Table of elastic constant C13, Young's modulus and density: crystals of three elements

Here you will find 9 crystals of three elements together with their elastic constant C13, Young's modulus and density. Every value comes from a PBEsol calculation run in VASP.

```
crystal  structure  C13 (GPa)  Young's modulus (GPa)  density (g/cm³)
K2CdCl4     I4/mmm         15                     24             2.67
AlGaSe3        R3c         45                     84             5.33
In2PN          R3m         56                     83             5.66
Sc2InN3     I4/mmm        123                    324             5.84
CaPb2P2      P-3m1         17                     49             6.43
ZrZn2In     P4/mmm         69                    161             7.90
YPd3Ge        P4mm        107                    129             8.98
TiNbCo6      P-6m2        147                    312             9.12
CuIr2W      P4/mmm        232                    360            18.94
```

If you sort by elastic constant C13, CuIr2W comes out on top with 232 GPa, while K2CdCl4 sits at the bottom with 15 GPa. There is a general trend in the table for the Young's modulus to be higher where the elastic constant C13 is higher. An example that goes the other way: the elastic constant C13 of In2PN (56 GPa) is higher than that of AlGaSe3 (45 GPa), and still In2PN has a lower Young's modulus, 83 GPa compared with 84 GPa.